# Density of states near the Fermi level and maximum atomic spin moment for a set of films that contain cobalt

This table covers 11 films that contain cobalt. The columns give density of states near the Fermi level and maximum atomic spin moment, calculated with PBE using Quantum ESPRESSO.

| crystal | crystal structure | film | DOS within 0.2 eV of the Fermi level (states/eV per atom) | max. spin moment of an atom (μB) |
|---|---|---|---|---|
| MnCoSi(100) | Pnma | 5.7 Å | 0.6 | 3.294 |
| LiCoO2(110) | P4/mmm | 6.3 Å | 0.6 | 2.190 |
| FeCoB2(010) | P2_1/m | 6.0 Å | 0.7 | 1.931 |
| HfCoSi(110) | half-Heusler | 8.2 Å | 0.8 | 0.001 |
| Hf2CoNiSi2(110) | – | 8 Å, Ni at the surface | 0.8 | 0.011 |
| Co2Cu(110) | I4/mmm | 5.4 Å | 0.9 | 1.902 |
| MnCoPb(11-20) | P6_3/mmc | 4.5 Å | 1.0 | 3.333 |
| Fe2CoAu(110) | Pmmm | 4.3 Å | 1.1 | 2.847 |
| Co2Pd(110) | I4/mmm | 7.5 Å | 1.1 | 1.994 |
| FeCo2Ni2Mo(001) | – | 12 Å, Mo at the surface | 1.2 | 2.778 |
| FeCo2(0001) | – | 12 Å, Co at the surface | 1.2 | 2.546 |

Between the density of states near the Fermi level and the maximum atomic spin moment, this table shows no clear connection. The 3 crystals that contain silicon have a mean density of states near the Fermi level of 0.7 states/eV per atom. The others average 1.0 states/eV per atom.